### Table: maximum shift of a host atom and maximum gap near the Fermi level of oxygen interstitials

Calculated maximum shift of a host atom and maximum gap near the Fermi level for 12 oxygen interstitials are tabulated here. Method: PBE, program: Quantum ESPRESSO 7.5.

```json
[
  {"crystal": "TaNO", "crystal structure": "P2_1/c", "defect": "O interstitial, cell of 25 atoms", "max. shift of a host atom (Å)": 0.203, "max. gap near the Fermi level (eV)": 1.65},
  {"crystal": "AlGaCu2O4", "crystal structure": "P2/m", "defect": "O interstitial, cell of 33 atoms", "max. shift of a host atom (Å)": 0.310, "max. gap near the Fermi level (eV)": 0.45},
  {"crystal": "NbAlCd2S6", "crystal structure": "R3", "defect": "O interstitial, cell of 31 atoms", "max. shift of a host atom (Å)": 0.380, "max. gap near the Fermi level (eV)": 1.01},
  {"crystal": "Cd2SeS", "crystal structure": "Cm", "defect": "O interstitial, cell of 25 atoms", "max. shift of a host atom (Å)": 0.556, "max. gap near the Fermi level (eV)": 0.64},
  {"crystal": "GeO2", "crystal structure": "Pa-3", "defect": "O interstitial, cell of 25 atoms", "max. shift of a host atom (Å)": 0.566, "max. gap near the Fermi level (eV)": 0.91},
  {"crystal": "YGa2BiO6", "crystal structure": "R3", "defect": "O interstitial, cell of 31 atoms", "max. shift of a host atom (Å)": 0.574, "max. gap near the Fermi level (eV)": 3.03},
  {"crystal": "Na2SO4", "crystal structure": "Fddd", "defect": "O interstitial, cell of 29 atoms", "max. shift of a host atom (Å)": 0.705, "max. gap near the Fermi level (eV)": 3.96},
  {"crystal": "LaAlO3", "crystal structure": "I4/mcm", "defect": "O interstitial, cell of 41 atoms", "max. shift of a host atom (Å)": 0.714, "max. gap near the Fermi level (eV)": 4.02},
  {"crystal": "Al2O3", "crystal structure": "R-3c", "defect": "O interstitial, cell of 41 atoms", "max. shift of a host atom (Å)": 0.735, "max. gap near the Fermi level (eV)": 4.71},
  {"crystal": "SrSb2O6", "crystal structure": "P-31m", "defect": "O interstitial, cell of 28 atoms", "max. shift of a host atom (Å)": 0.868, "max. gap near the Fermi level (eV)": 1.72},
  {"crystal": "CsCaF3", "crystal structure": "cubic perovskite", "defect": "O interstitial, cell of 36 atoms", "max. shift of a host atom (Å)": 0.924, "max. gap near the Fermi level (eV)": 3.05},
  {"crystal": "AlF3", "crystal structure": "ReO3 type", "defect": "O interstitial, cell of 33 atoms", "max. shift of a host atom (Å)": 1.840, "max. gap near the Fermi level (eV)": 3.67}
]
```

Where the maximum gap near the Fermi level is larger, the maximum shift of a host atom is larger in most cases. The comparison between the O interstitial in TaNO and the O interstitial in Cd2SeS breaks the pattern. The maximum gap near the Fermi level is 1.65 eV for the O interstitial in TaNO and 0.64 eV for the O interstitial in Cd2SeS, but the maximum shift of a host atom of the O interstitial in TaNO, 0.203 Å, is smaller than the 0.556 Å found for the O interstitial in Cd2SeS. The maximum gap near the Fermi level spans 0.45 eV (the O interstitial in AlGaCu2O4) to 4.71 eV (the O interstitial in Al2O3).